The values in this table were calculated, not taken from elsewhere: minimum direct gaps for 13 crystals that contain fluorine, from r2SCAN runs in GPAW. The structures were not relaxed in these runs, as that had already been done with PBEsol. I took the mean atomic mass directly from the formula, as it did not come out of the calculations.

| crystal | minimum direct gap (eV) | mean atomic mass (u) |
|---|---|---|
| LaMg2Te3F (P-6m2) | 1.9 | 84.2 |
| CaAgTeF (P4/nmm) | 2.0 | 73.6 |
| Sn2IF3 (Cmcm) | 2.8 | 70.2 |
| CsPbF3 (cubic perovskite) | 3.1 | 79.4 |
| InHF2 (P4/mmm) | 3.1 | 38.5 |
| CaHfO2F2 (R3m) | 5.1 | 48.1 |
| SrPbF4 (R-3m) | 5.4 | 61.8 |
| KCdF3 (cubic perovskite) | 5.6 | 41.7 |
| KNa2AlF6 (Fm-3m) | 6.2 | 22.6 |
| LiTaF6 (R-3) | 6.9 | 37.7 |
| BaSrF4 (P4/nmm) | 7.5 | 50.2 |
| CsRbHfF6 (P3m1) | 8.2 | 56.8 |
| Li2HfF6 (P-31m) | 8.5 | 34.0 |

In terms of minimum direct gap, Li2HfF6 was at the top with 8.5 eV and LaMg2Te3F at the bottom with 1.9 eV. The mean atomic mass and the minimum direct gap tended to move in opposite directions: where the mean atomic mass was higher, the minimum direct gap was mostly smaller. CsRbHfF6 and InHF2 did not fit this. The mean atomic mass of CsRbHfF6 was higher (56.8 u against 38.5 u), but its minimum direct gap was larger, 8.2 eV against 3.1 eV. For the 3 crystals that contain hafnium, the minimum direct gap averaged 7.3 eV, compared with 4.5 eV for the remaining ones.